## Bulk modulus, longitudinal speed of sound and elastic constant C44 of crystals that contain magnesium

For 14 crystals that contain magnesium, we calculate the bulk modulus, longitudinal speed of sound and elastic constant C44 with SevenNet-l3i5, running the calculations in SevenNet, and collect the results in the table below.

```
crystal	structure	bulk modulus (GPa)	longitudinal speed of sound (km/s)	C44 (GPa)
MgZnSe2	P3m1	48.58	4.19	15
MgZn2Se3	I-4m2	50.78	4.12	24
Mg2GeSnO6	R3	168.62	7.48	89
MgHgS2	R3m	47.54	3.77	14
Mg3ZnO4	R-3m	146.90	7.72	68
Mg2HfGeO6	R3	146.78	6.42	69
MgSb2O6	P4_2/mnm	161.48	7.03	92
Mg6Se5S	R3	46.34	4.82	16
La2MgSiO6	P4/mmm	177.90	7.06	97
La2MgGeO6	P4/mmm	162.59	6.59	79
BaMg4Si3	P4/mmm	51.40	5.33	23
MgMn2Te3	P-3m1	39.28	3.21	13
MgHg2Te3	I-4m2	34.01	2.84	17
Mg4VO5	I4/m	136.91	8.09	92
```

Crystals with a higher elastic constant C44 mostly have a higher bulk modulus as well. With an elastic constant C44 of 17 GPa, MgHg2Te3 outranks MgHgS2 at 14 GPa. Its bulk modulus, however, comes out lower: 34.01 GPa for MgHg2Te3 against 47.54 GPa for MgHgS2. Between MgHg2Te3, at 34.01 GPa, and La2MgSiO6, at 177.90 GPa, lie the bulk moduli of all the other crystals.